In the table, 9 crystals of space group C2 are listed together with their band gaps, obtained from LAK calculations performed in VASP 6.6.1. The geometries were taken from an earlier relaxation with PBE. No calculation is involved in the mean atomic mass, which is determined by the formula.

```
crystal,band gap (eV),mean atomic mass (u)
Ta3Nb3PN5,0.000,76.9
NaFeP2S7,0.000,33.2
Ta4As3P,0.000,122.4
Nb4As3P,0.000,78.4
Ag6TeSI2,1.091,106.1
Mg2Ge2As3P,1.585,56.2
In3B5N8,2.664,31.9
Li4SiCO6,4.446,13.7
SiO2,6.214,20.0
```

An inverse relation between band gap and mean atomic mass is observed: a larger band gap mostly goes with a lower mean atomic mass. Compare Ag6TeSI2 and NaFeP2S7: the band gap is larger for Ag6TeSI2 (1.091 eV against 0.000 eV), whereas the mean atomic mass of Ag6TeSI2 is higher (106.1 u against 33.2 u). This does not follow the tendency. Separating the 5 crystals that contain phosphorus from the others gives mean band gaps of 0.317 eV and 3.604 eV, respectively.